The table below lists the maximum gap near the Fermi level and distance to the site's neighbours of 9 point defects in crystals that contain nitrogen. I calculate all values with PBEsol in VASP 6.6.1.

| crystal | crystal structure | defect | max. gap near the Fermi level (eV) | mean distance to neighbours (Å) |
|---|---|---|---|---|
| Sc4InN5 | I4/m | Sn-doped, cell of 40 atoms | 0.82 | 2.2387 |
| Sc3AlInN5 | Cm | Hf-doped, cell of 30 atoms | 1.10 | 2.2027 |
| Si3N4 | P6_3/m | Ce-doped, cell of 28 atoms | 1.15 | 2.1181 |
| Sc2AlInN4 | I-4m2 | Ga-doped, cell of 32 atoms | 1.44 | 2.2351 |
| Si3Ge3N8 | R3 | 12.5% C | 1.64 | 1.8570 |
| Al3B5N8 | Cm | Ge-doped, cell of 32 atoms | 1.65 | 1.8836 |
| MgSiN2 | Pna2_1 | 12.5% Sb | 2.15 | 2.0726 |
| ScAl2GaN4 | P-42m | Ge-doped, cell of 32 atoms | 2.72 | 1.8989 |
| B6PN5 | R3 | O-doped, cell of 48 atoms | 2.82 | 1.6952 |

The maximum gap near the Fermi level ranges from 0.82 eV for Sn-doped Sc4InN5 up to 2.82 eV for O-doped B6PN5. I see a tendency for the distance to the site's neighbours to be smaller in crystals whose maximum gap near the Fermi level is larger. Compare MgSiN2 with 12.5% Sb with Si3Ge3N8 with 12.5% C. The maximum gap near the Fermi level is 2.15 eV for MgSiN2 with 12.5% Sb and 1.64 eV for Si3Ge3N8 with 12.5% C. The distance to the site's neighbours is 2.0726 Å and 1.8570 Å. So MgSiN2 with 12.5% Sb has the larger maximum gap near the Fermi level and yet the larger distance to the site's neighbours. Of the crystals in the table, 3 contain indium. Their mean maximum gap near the Fermi level is 1.12 eV, against 2.02 eV for the others.